**Calculated density of states near the Fermi level and Fermi velocity for crystals of three elements**

The following density of states near the Fermi level and Fermi velocity of 7 crystals of three elements were calculated with Elk at the AM05 level. The geometries were relaxed with LDA prior to these calculations. The formula alone fixes the mean atomic mass, so this column is not a computed result.

| crystal | DOS within 0.2 eV of the Fermi level (states/eV per atom) | mean atomic mass (u) | mean Fermi velocity (×10⁵ m/s) |
|---|---|---|---|
| Ti2CN (R-3m) | 0.31 | 30.44 | 6.2 |
| MgHfSb2 (R-3m) | 0.32 | 111.58 | 6.1 |
| MgHfBi2 (R-3m) | 0.37 | 155.19 | 5.6 |
| VWSi2 (Pmmm) | 0.65 | 72.74 | 5.2 |
| TiVSi2 (Pmmm) | 0.67 | 38.74 | 3.9 |
| VMoSi2 (Pmmm) | 0.69 | 50.77 | 4.9 |
| HfVSi2 (Pmmm) | 0.71 | 71.40 | 4.0 |

In general, the Fermi velocity is lower where the density of states near the Fermi level is higher. Compare VMoSi2 with TiVSi2: the density of states near the Fermi level is 0.69 states/eV per atom against 0.67 states/eV per atom, while the Fermi velocity is 4.9 ×10⁵ m/s against 3.9 ×10⁵ m/s, so the Fermi velocity of VMoSi2 is higher despite its higher density of states near the Fermi level. For the 4 crystals that contain vanadium, the mean Fermi velocity comes to 4.5 ×10⁵ m/s, while the other crystals give 6.0 ×10⁵ m/s.